The density, formation energy and mean nearest-neighbour distance listed here for 9 crystals of space group Pmm2 are calculated values (PBEsol, GPAW 26.7.0). Mean atomic masses come from the chemical formulas, not from the calculations.

| crystal | density (g/cm³) | formation energy (eV/atom) | mean nearest-neighbour distance (Å) | mean atomic mass (u) |
|---|---|---|---|---|
| Pb4TeSe2S | 8.2 | -0.4636 | 2.9804 | 143 |
| ZrTiPb2O6 | 8.0 | -2.4444 | 2.0323 | 65 |
| Al4Co2RhRu | 7.2 | -0.7284 | 2.4829 | 54 |
| ZnHg2PbTe4 | 7.0 | -0.1777 | 2.7559 | 148 |
| KTi2BiO6 | 5.8 | -2.5159 | 1.9960 | 44 |
| Ge4TeSe2S | 5.6 | -0.1959 | 2.6559 | 76 |
| TiGeSnC | 5.5 | 0.3717 | 2.1988 | 63 |
| Ga4Sb3P | 5.3 | -0.1605 | 2.5153 | 84 |
| Si3Ge4Sn3C2 | 5.3 | 0.3878 | 2.3019 | 63 |

In this table, a higher density usually comes with a lower formation energy. Not every pair fits. Although the density of Pb4TeSe2S is higher than that of KTi2BiO6 (8.2 g/cm³, 5.8 g/cm³), its formation energy, -0.4636 eV/atom, is higher than the -2.5159 eV/atom of KTi2BiO6. The 3 crystals that contain titanium have a mean formation energy of -1.5295 eV/atom, the others one of -0.2231 eV/atom. No crystal in the table exceeds Si3Ge4Sn3C2 in formation energy (0.3878 eV/atom), and none falls below KTi2BiO6 (-2.5159 eV/atom).